**Elastic constant C33 and band gap of crystals that contain tin**

The values of elastic constant C33 and band gap shown here for 6 crystals that contain tin were obtained from calculations with LDA, run in the unnamed plane-wave code.

| crystal | structure | C33 (GPa) | band gap (eV) |
|---|---|---|---|
| SrCaSn2O6 | P4/mmm | 345.63 | 1.9 |
| SrSn2PbO6 | P4/mmm | 329.60 | 1.7 |
| MoSn2 | P6_222 | 290.74 | 0.2 |
| CuSnO2 | P4mm | 13.30 | 0.0 |
| CaCoNiSn2 | I-4m2 | 135.55 | 0.0 |
| MgSnN2 | R3m | 242.37 | 0.0 |

In most pairs of crystals, the one with the higher elastic constant C33 also has the larger band gap. The mean band gap is 1.2 eV for the 3 crystals that contain oxygen and 0.1 eV for all other entries.